**Point defects in crystals that contain antimony: maximum shift of a host atom and defect formation energy**

The table below lists maximum shift of a host atom and defect formation energy for 17 point defects in crystals that contain antimony, calculated with PBEsol in Quantum ESPRESSO.

| crystal | crystal structure | defect | max. shift of a host atom (Å) | defect formation energy (eV) |
|---|---|---|---|---|
| Ga2SbP | P3m1 | P vacancy, cell of 35 atoms | 2.20 | 1.63 |
| In5SbP4 | I-4 | Sb interstitial, cell of 31 atoms | 1.53 | 3.18 |
| Al3SbAsP | P3m1 | As vacancy, cell of 23 atoms | 0.52 | 3.67 |
| Na3SbO3 | I-43m | Li interstitial, cell of 29 atoms | 0.37 | 0.83 |
| Al8Sb4As3P | C2 | F interstitial, cell of 33 atoms | 0.34 | -2.81 |
| CaCuSb | P6_3/mmc | H interstitial, cell of 25 atoms | 0.29 | 0.23 |
| BaSb2O6 | P-31m | O vacancy, cell of 26 atoms | 0.21 | 3.61 |
| Al4SbAs3 | P3m1 | Al vacancy (site 1 of 4), cell of 31 atoms | 0.18 | 3.33 |
| Al8SbAs7 | Pm | Al-on-As antisite (site 6 of 7), cell of 32 atoms | 0.17 | 3.55 |
| Al3In3Sb4P2 | P3m1 | Al-on-In antisite (site 1 of 3), cell of 36 atoms | 0.16 | -0.22 |
| TiSb2 | I4/mcm | Sb vacancy, cell of 23 atoms | 0.13 | 1.85 |
| Al6GaSb2As5 | R3m | Cu interstitial, cell of 43 atoms | 0.12 | 1.42 |
| MgSb2O6 | P4_2/mnm | Sb vacancy, cell of 35 atoms | 0.11 | 13.37 |
| Ca4SbPO | I4mm | O vacancy, cell of 34 atoms | 0.10 | 6.55 |
| NbFeSb | half-Heusler | Fe vacancy, cell of 23 atoms | 0.09 | 2.95 |
| ScPdSb | Imm2 | Sb-on-Sc antisite, +0.75% biaxial strain in the (110) plane, cell of 24 atoms | 0.06 | 2.94 |
| B5SbAs4 | R3m | B vacancy (site 3 of 5), cell of 29 atoms | 0.06 | 2.24 |

Defect formation energy and maximum shift of a host atom do not appear to be connected in any clear way here. The 6 crystals that contain phosphorus have a mean maximum shift of a host atom of 0.81 Å, the others one of 0.16 Å.

The defect energies are for neutral defects, with atoms exchanged with the pure elements.